**Crystals of space group Cm that contain nitrogen: density, effective electron mass, bulk modulus and shear modulus**

This table covers 12 crystals of space group Cm that contain nitrogen. Listed are density, effective electron mass, bulk modulus and shear modulus, calculated at the PBEsol level with the unnamed code. Not every crystal here is known to be makeable, since calculations of this kind do not show that. Some exist only on paper.

| crystal | density (g/cm³) | electron mass (mₑ) | bulk modulus (GPa) | shear modulus (GPa) |
|---|---|---|---|---|
| Al2Ga3InAs4N2 | 5.21 | 0.1 | 92.32 | 48 |
| Ga3InN4 | 6.39 | 0.1 | 170.57 | 87 |
| InAlN2 | 5.50 | 0.2 | 164.34 | 78 |
| AlGa4InN6 | 5.89 | 0.2 | 178.98 | 94 |
| ScAl2In3N6 | 5.42 | 0.2 | 155.32 | 63 |
| Ga6PN5 | 5.51 | 0.2 | 130.87 | 79 |
| Y2ScAlN4 | 5.15 | 0.3 | 172.33 | 102 |
| Al4GaInN6 | 4.59 | 0.3 | 185.82 | 101 |
| Y2ScInN4 | 6.22 | 0.4 | 174.79 | 104 |
| Sc3Al2InN6 | 5.13 | 0.5 | 216.38 | 142 |
| Sc3AlBN5 | 3.90 | 0.5 | 185.21 | 95 |
| Y2ScBN4 | 3.89 | 1.1 | 83.42 | 22 |

Bulk modulus generally follows shear modulus: crystals whose shear modulus is higher mostly have a higher bulk modulus. Y2ScAlN4 and AlGa4InN6 run against this tendency. Y2ScAlN4 has the higher shear modulus, 102 GPa against 94 GPa, yet its bulk modulus is lower: 172.33 GPa against 178.98 GPa. The same deviation appears for Y2ScInN4 and Al4GaInN6. With 104 GPa against 101 GPa, the shear modulus of Y2ScInN4 is higher. Its bulk modulus, 174.79 GPa, is nevertheless lower than that of Al4GaInN6, 185.82 GPa. Values of shear modulus range from 22 GPa for Y2ScBN4 to 142 GPa for Sc3Al2InN6.